**Films that contain strontium: electron affinity, surface energy, band gap and ionisation energy**

Here you find calculated electron affinity, surface energy, band gap and ionisation energy for 11 films that contain strontium. The method is PBEsol, and the program is Quantum ESPRESSO.

| crystal | crystal structure | film | electron affinity (eV) | surface energy (J/m²) | band gap (eV) | ionisation energy (eV) |
|---|---|---|---|---|---|---|
| Sr4BiSb(100) | I4mm | 5.0 Å | 2.2 | 0.43 | 0.2 | 2.4 |
| SrCd2As2(10-11) | P-3m1 | 3.4 Å | 3.2 | 0.53 | 0.8 | 4.0 |
| SrZn2SbAs(11-20) | P3m1 | 8.7 Å | 3.1 | 0.53 | 0.7 | 3.9 |
| Sr3GaN3(0001) | P6_3/m | 13.4 Å | 2.8 | 0.56 | 0.7 | 3.5 |
| SrNiO3(10-10) | P6_3mc | 13.9 Å | 3.1 | 0.63 | 1.1 | 4.2 |
| SrCa2F6(10-10) | P-3m1 | 6.8 Å | 1.5 | 0.69 | 6.1 | 7.6 |
| Sr3Al2O6(101) | I4/mmm | 3.7 Å | 2.2 | 0.97 | 2.7 | 4.9 |
| SrCa4S5(11-20) | R-3m | 6.1 Å | 2.5 | 1.04 | 1.4 | 4.0 |
| SrLaGaO4(100) | I4mm | 7.7 Å | 1.8 | 1.06 | 2.8 | 4.6 |
| SrGeTeO6(11-20) | P312 | 10.2 Å | 5.1 | 1.17 | 1.7 | 6.9 |
| BaSr2O3(10-10) | P-3m1 | 6.4 Å | 1.1 | 1.27 | 0.4 | 1.5 |

SrCa2F6(10-10) has the largest band gap in the table, with 6.1 eV. Sr4BiSb(100) has the smallest band gap, with 0.2 eV. Compare the ionisation energy and band gap columns. Mostly, where the ionisation energy is higher, the band gap is larger too. Compare SrGeTeO6(11-20) (ionisation energy 6.9 eV, band gap 1.7 eV) with SrLaGaO4(100) (ionisation energy 4.6 eV, band gap 2.8 eV). SrGeTeO6(11-20) has the higher ionisation energy, yet the smaller band gap.